Crystals of space group P3m1: elastic constant C33, lattice thermal conductivity at 300 K and Poisson's ratio

Below are elastic constant C33, lattice thermal conductivity at 300 K and Poisson's ratio of 9 crystals of space group P3m1, calculated with PBEsol using the unnamed plane-wave code.

| crystal | C33 (GPa) | lattice thermal conductivity at 300 K (W/(m K)) | Poisson's ratio |
|---|---|---|---|
| Cd4Te2SeS | 75.24 | 3 | 0.36 |
| MgHg2Te3 | 61.68 | 2 | 0.36 |
| Zn2Cd2Te3Se | 90.72 | 2 | 0.34 |
| Zn4Te2SeS | 111.06 | 8 | 0.30 |
| Zn3Te2S | 106.69 | 8 | 0.30 |
| Ga4B2Sb3As3 | 153.13 | 5 | 0.29 |
| Al6SbAs3P2 | 148.37 | 24 | 0.28 |
| AlGa2SbAs2 | 126.58 | 21 | 0.26 |
| Ga3SbAsP | 136.93 | 19 | 0.25 |

A higher lattice thermal conductivity at 300 K usually goes with a lower Poisson's ratio. Al6SbAs3P2 breaks the pattern relative to Ga3SbAsP, with a higher lattice thermal conductivity at 300 K (24 W/(m K) vs 19 W/(m K)) but a higher Poisson's ratio (0.28 vs 0.25). The Poisson's ratio averages 0.33 over the 5 crystals that contain tellurium and 0.27 over the rest. Calculations like these don't show whether all of these crystals can be made, and some exist only on paper.